## Calculated band gap and effective hole mass for crystals that contain magnesium

The table holds calculated band gap and effective hole mass. It covers 10 crystals that contain magnesium. The calculations used LDA in SIESTA. The geometries come from an earlier relaxation with PBEsol. The mean atomic mass is not a calculated result. It follows from the formula.

```json
[
  {"crystal": "BaMg2SbAs", "structure": "C2/m", "mean atomic mass (u)": 76.52, "band gap (eV)": 0.982, "hole mass (mₑ)": 0.241},
  {"crystal": "Mg4Si2GeSnO12", "structure": "P1", "mean atomic mass (u)": 26.84, "band gap (eV)": 2.781, "hole mass (mₑ)": 4.103},
  {"crystal": "CaMgS2", "structure": "Imma", "mean atomic mass (u)": 32.13, "band gap (eV)": 2.125, "hole mass (mₑ)": 0.451},
  {"crystal": "MgAlGaO4", "structure": "Imma", "mean atomic mass (u)": 26.43, "band gap (eV)": 3.896, "hole mass (mₑ)": 1.614},
  {"crystal": "Mg6TeSe4S", "structure": "P3m1", "mean atomic mass (u)": 51.78, "band gap (eV)": 1.520, "hole mass (mₑ)": 0.492},
  {"crystal": "Mg2ZnO3", "structure": "P-3m1", "mean atomic mass (u)": 27.00, "band gap (eV)": 3.165, "hole mass (mₑ)": 1.091},
  {"crystal": "MgPb3Te2Se2", "structure": "P3m1", "mean atomic mass (u)": 132.38, "band gap (eV)": 0.711, "hole mass (mₑ)": 0.787},
  {"crystal": "Mg4Ta2O9", "structure": "P321", "mean atomic mass (u)": 40.21, "band gap (eV)": 1.072, "hole mass (mₑ)": 1.542},
  {"crystal": "Mg6Zn2Te7Se", "structure": "Imm2", "mean atomic mass (u)": 78.05, "band gap (eV)": 0.422, "hole mass (mₑ)": 0.289},
  {"crystal": "CaMgS2", "structure": "Fd-3m", "mean atomic mass (u)": 32.13, "band gap (eV)": 2.490, "hole mass (mₑ)": 0.499}
]
```

- Of all entries, MgAlGaO4 has the largest band gap: 3.896 eV. At the other end is Mg6Zn2Te7Se, with 0.422 eV.
- There is a negative tendency. Where the mean atomic mass is higher, the band gap is mostly smaller.
- Not every pair fits. For Mg6TeSe4S the mean atomic mass is 51.78 u and the band gap is 1.520 eV. For Mg4Ta2O9 they are 40.21 u and 1.072 eV. The band gap of Mg6TeSe4S is larger, although its mean atomic mass is higher.
- Crystals that contain tellurium: 3 entries, mean band gap 0.884 eV. All others: mean band gap 2.359 eV.

The calculations describe each crystal but not its preparation. Some of these crystals are purely theoretical.